For 11 crystals that contain nitrogen, we calculated the minimum direct gaps with LDA+SOC, using VASP. The results are collected in the following table. The atomic positions and cell shapes were relaxed with r2SCAN first. No calculation is involved in the mean atomic mass. It is fixed by the formula.

```
crystal    structure  mean atomic mass (u)  minimum direct gap (eV)
Cd2SiGeN4        I-4                  47.7                      1.7
YN          P6_3/mmc                  51.5                      0.9
Ba2SiGeN4        I-4                  53.9                      2.5
Ge2N2O        Cmc2_1                  37.9                      3.0
MgHfN2          P3m1                  57.7                      3.1
HfCdN2          P3m1                  79.7                      1.1
HfZnN2          P3m1                  68.0                      2.5
Sr2SiGeN4        I-4                  41.5                      3.4
Mg2SiGeN4        I-4                  25.7                      3.5
Ca2SiGeN4        I-4                  29.6                      3.7
LaN         wurtzite                  76.5                      1.4
```

On the whole, a larger minimum direct gap tends to come with a lower mean atomic mass. An exception: MgHfN2 has a minimum direct gap of 3.1 eV and Cd2SiGeN4 one of 1.7 eV, so the minimum direct gap of MgHfN2 is larger. Even so, the mean atomic mass of MgHfN2 (57.7 u) is higher than that of Cd2SiGeN4 (47.7 u). Likewise, HfZnN2 does not follow the tendency when set beside YN. Its minimum direct gap (2.5 eV) is larger than that of YN (0.9 eV), while its mean atomic mass (68.0 u) is higher than that of YN (51.5 u). Along Mg2SiGeN4 3.5 eV, Ca2SiGeN4 3.7 eV, Sr2SiGeN4 3.4 eV, Ba2SiGeN4 2.5 eV, where one element is replaced by the next one down its group, the minimum direct gap does not follow a single direction. The minimum direct gap is largest for Ca2SiGeN4 (3.7 eV) and smallest for YN (0.9 eV). Splitting the table helps here: the 6 crystals that contain germanium have an average minimum direct gap of 3.0 eV, the other crystals one of 1.8 eV.